The table below lists the change in volume per atom and distance to the site's neighbours of 8 point defects in crystals that contain silicon, calculated with PBEsol in GPAW.

| crystal | crystal structure | defect | change in volume (%) | mean distance to neighbours (Å) |
|---|---|---|---|---|
| V3Si | P4_2/mmc | 16.7% Ta, +1.5% biaxial strain in the (001) plane | 3.40 | 2.7626 |
| SiC | P6_3mc | 6.25% Ag | 2.31 | 2.1275 |
| CoSi2 | fluorite | 12.5% Ge | 1.68 | 2.3490 |
| SiGe2 | F222 | Mn-doped, −1% biaxial strain in the (110) plane, cell of 30 atoms | 0.87 | 2.4012 |
| Hf3Si2 | P4/mbm | 8.33% Zr | 0.21 | 2.7597 |
| SiGe | R-3m | As-doped, cell of 32 atoms | -0.19 | 2.4709 |
| ZrTiSi4 | F222 | 25% W | -0.96 | 2.7307 |
| SiGe2Pb | P-4m2 | B-doped, cell of 32 atoms | -2.67 | 2.1486 |

Of the crystals listed, V3Si with 16.7% Ta has the largest distance to the site's neighbours (2.7626 Å) and SiC with 6.25% Ag the smallest (2.1275 Å). The change in volume per atom does not appear to follow the distance to the site's neighbours in any consistent way here. V3Si with 16.7% Ta and Hf3Si2 with 8.33% Zr have almost the same distance to the site's neighbours (2.7626 Å and 2.7597 Å) but clearly different values of change in volume per atom (3.40 % and 0.21 %).